Computed outward shift of the neighbours and maximum gap near the Fermi level, point defects in crystals that contain zinc

Below are the outward shift of the neighbours and maximum gap near the Fermi level for 9 point defects in crystals that contain zinc. All values are my own calculations, done with PBEsol in the unnamed code.

\begin{tabular}{lrrrr}
\hline
crystal & crystal structure & defect & mean outward shift of neighbours (Å) & max. gap near the Fermi level (eV) \\
\hline
Zn6TeSeS4 & P3m1 & Te-on-Zn antisite (site 4 of 6), cell of 36 atoms & 0.340 & 0.43 \\
Mg2ZnCdO4 & P3m1 & Cd vacancy, cell of 31 atoms & 0.136 & 1.20 \\
Zn4SiSnO8 & I-4 & O vacancy (next to 1 Si), cell of 27 atoms & -0.001 & 1.84 \\
ZnIn2O4 & spinel & Zn-on-In antisite, cell of 28 atoms & -0.062 & 1.01 \\
ZnGa2O4 & spinel & O vacancy, cell of 27 atoms & -0.097 & 1.19 \\
ZnSe2O5 & Pbcn & O vacancy (site 2 of 3), cell of 31 atoms & -0.116 & 1.65 \\
ZnSnP2 & I-42d & Zn-on-Sn antisite, cell of 32 atoms & -0.140 & 0.74 \\
ScZn3AlO6 & R3m & Al-on-Zn antisite (site 2 of 3), cell of 33 atoms & -0.161 & 2.05 \\
Zn2CdO3 & P6\_3mc & O vacancy (next to 3 Cd and 1 Zn), cell of 47 atoms & -0.203 & 0.30 \\
\hline
\end{tabular}

I get the largest outward shift of the neighbours for the Te-on-Zn antisite in Zn6TeSeS4, at 0.340 Å, and the smallest outward shift of the neighbours for the O vacancy in Zn2CdO3, at −0.203 Å. In this set, knowing the maximum gap near the Fermi level of a crystal tells me little about its outward shift of the neighbours. The Cd vacancy in Mg2ZnCdO4 and the O vacancy in ZnGa2O4 have nearly the same maximum gap near the Fermi level (1.20 eV and 1.19 eV) but clearly different outward shifts of the neighbours: 0.136 Å and −0.097 Å.